Band gaps for a set of crystals of four elements

Collected here are the band gaps of 11 crystals of four elements, as obtained from r2SCAN+D4 calculations in VASP 6.6.1. Relaxed structures were taken from a prior step with r2SCAN. The mean atomic mass in the table is not a result of the calculations but follows from the formula.

| crystal | structure | mean atomic mass (u) | band gap (eV) |
|---|---|---|---|
| LiInSi2O6 | C2/c | 27.4 | 4.56 |
| LaB2ClO4 | P-1 | 32.5 | 5.08 |
| AlGaInN3 | P2_1 | 42.3 | 2.13 |
| Al4GaB3As8 | Cm | 50.6 | 0.78 |
| Ba2LaCu3O7 | Pmmm | 55.1 | 0.00 |
| Al2In4As3N3 | P3m1 | 65.0 | 0.00 |
| In4B2As3P3 | Cm | 66.5 | 0.25 |
| AlCdAsSe | R3m | 73.3 | 1.61 |
| Ga3In5Sb5P3 | Pm | 92.8 | 0.00 |
| RbKBa3Sr3 | Pm | 99.9 | 0.00 |
| LaLuBiAs | R3m | 149.4 | 0.00 |

In most cases, a crystal with a higher mean atomic mass has a smaller band gap. For AlCdAsSe and Ba2LaCu3O7 the tendency does not hold. With 73.3 u, the mean atomic mass of AlCdAsSe is higher than the 55.1 u of Ba2LaCu3O7, yet its band gap, 1.61 eV, is larger than 0.00 eV. The 3 crystals that contain oxygen have a mean band gap of 3.21 eV, the others one of 0.60 eV.